None of the numbers below were measured. The density of states near the Fermi level and change in volume per atom of these 7 point defects in crystals that contain titanium were calculated with AM05 in VASP 6.6.1.

```json
[
  {"crystal": "TiNbPb2O6", "crystal structure": "Pmm2", "defect": "8.33% N", "DOS within 0.4 eV of the Fermi level (states/eV per atom)": 0.143, "change in volume (%)": 3.13},
  {"crystal": "TiTa2Si2", "crystal structure": "P4/mbm", "defect": "Sb-doped, cell of 30 atoms", "DOS within 0.4 eV of the Fermi level (states/eV per atom)": 0.445, "change in volume (%)": 2.23},
  {"crystal": "Ti2N", "crystal structure": "I4_1/amd", "defect": "25% V", "DOS within 0.4 eV of the Fermi level (states/eV per atom)": 0.564, "change in volume (%)": -3.81},
  {"crystal": "TiN", "crystal structure": "rock salt", "defect": "12.5% Pd", "DOS within 0.4 eV of the Fermi level (states/eV per atom)": 0.578, "change in volume (%)": 2.98},
  {"crystal": "TiCr2", "crystal structure": "cubic Laves", "defect": "Mn-doped, cell of 24 atoms", "DOS within 0.4 eV of the Fermi level (states/eV per atom)": 0.667, "change in volume (%)": -0.35},
  {"crystal": "TiCr3Al2C2", "crystal structure": "P3m1", "defect": "16.7% Nb", "DOS within 0.4 eV of the Fermi level (states/eV per atom)": 0.680, "change in volume (%)": 4.29},
  {"crystal": "Ti10Ga6C", "crystal structure": "P-31m", "defect": "10% Ta", "DOS within 0.4 eV of the Fermi level (states/eV per atom)": 0.856, "change in volume (%)": 0.59}
]
```

Of all the crystals here, Ti10Ga6C with 10% Ta has the highest density of states near the Fermi level (0.856 states/eV per atom) and TiNbPb2O6 with 8.33% N the lowest (0.143 states/eV per atom). Whatever the change in volume per atom, the density of states near the Fermi level seems to go its own way in this table.